The values in the table are not measured but calculated: maximum atomic spin moment and maximum gap near the Fermi level for 14 point defects in crystals that contain scandium, obtained with r2SCAN in VASP 6.6.1. The crystal structures used here had been relaxed beforehand with PBE.

```
crystal	crystal structure	defect	max. spin moment of an atom (μB)	max. gap near the Fermi level (eV)
ScInN2	R-3m	N vacancy, cell of 27 atoms	0.07	1.7
ScAlCl6	R-3	Hg-doped, cell of 32 atoms	0.08	2.8
Sc3GaN4	R-3m	Hg-doped, cell of 32 atoms	0.10	0.6
Y3ScO6	R3	Hf-doped, cell of 30 atoms	0.19	4.7
ScAl3N4	Pmm2	Pb-doped, cell of 32 atoms	0.20	2.1
ScAl4InN6	Cm	25% Cd	0.21	1.6
Sc2AlGaO6	R3	Zr-doped, cell of 40 atoms	0.24	4.9
ScAl5N6	R3	C-doped, cell of 24 atoms	0.27	3.1
MgScGaO4	R3m	Mg-on-Ga antisite, cell of 28 atoms	0.28	3.7
Ba2ScTaO6	Amm2	8.33% P	0.36	0.9
ScAlN2	P-4m2	Sc vacancy, cell of 31 atoms	0.47	1.5
ScAlO3	R3c	Sc vacancy, cell of 39 atoms	0.51	4.4
LuScTa2O8	P2	Mo-doped, cell of 24 atoms	0.83	2.4
Sc2MnSe4	spinel	Sc vacancy, cell of 27 atoms	4.31	0.7
```

In this set, no crystal has a maximum gap near the Fermi level above that of Zr-doped Sc2AlGaO6 (4.9 eV), and none has one below that of Hg-doped Sc3GaN4 (0.6 eV). In this table, the maximum atomic spin moment and the maximum gap near the Fermi level show no clear relation. Splitting the table helps: the 6 crystals that contain oxygen average 3.5 eV in maximum gap near the Fermi level, while the others average 1.8 eV.